This data set holds 14 crystals of four elements with their Debye temperature and shear modulus, all calculated with PET-OMat-S using UPET 0.3.1.

| crystal | elastic Debye temperature (K) | shear modulus (GPa) |
|---|---|---|
| CdAg2SiTe4 (Ama2) | 125.26 | 7.8 |
| SrLaPd4Ge4 (P4/mmm) | 242.30 | 30.2 |
| NaCrTeS4 (P2/m) | 273.60 | 18.6 |
| MnCoPdPt5 (Pmm2) | 282.34 | 72.5 |
| Mn2Cu2AsP (P4mm) | 330.89 | 39.7 |
| Li2PtP2O7 (Imma) | 355.78 | 26.4 |
| Ni3Pd2PtRu2 (Pmm2) | 366.65 | 83.1 |
| TaMo3CN (Cm) | 390.93 | 80.0 |
| TiGaNiRu (P4mm) | 422.62 | 77.6 |
| CoNiRhRu (Pm) | 449.46 | 104.9 |
| Ga2B2SbP3 (Fmm2) | 457.23 | 57.5 |
| Hf2NbFeO8 (Cmm2) | 512.69 | 90.6 |
| Zr3Hf2MoN6 (Cm) | 553.25 | 138.3 |
| Li2FeSiO4 (I-42m) | 645.95 | 60.7 |

At the two ends of the range of Debye temperature stood Li2FeSiO4 with 645.95 K and CdAg2SiTe4 with 125.26 K. A higher shear modulus tended to go with a higher Debye temperature in this table. An example that did not follow was Ni3Pd2PtRu2 against Ga2B2SbP3. The shear modulus was 83.1 GPa for Ni3Pd2PtRu2 and 57.5 GPa for Ga2B2SbP3, yet the Debye temperature of Ni3Pd2PtRu2 (366.65 K) was lower than that of Ga2B2SbP3 (457.23 K). CoNiRhRu compared with Li2FeSiO4 is an exception too. Although the shear modulus of CoNiRhRu is higher (104.9 GPa against 60.7 GPa), its Debye temperature is lower: 449.46 K against 645.95 K. Of the crystals in the table, 3 contain oxygen. Their mean Debye temperature was 504.81 K, against 354.05 K for the others.

These calculations did not show whether all of these crystals can be made, and some of them exist only on paper.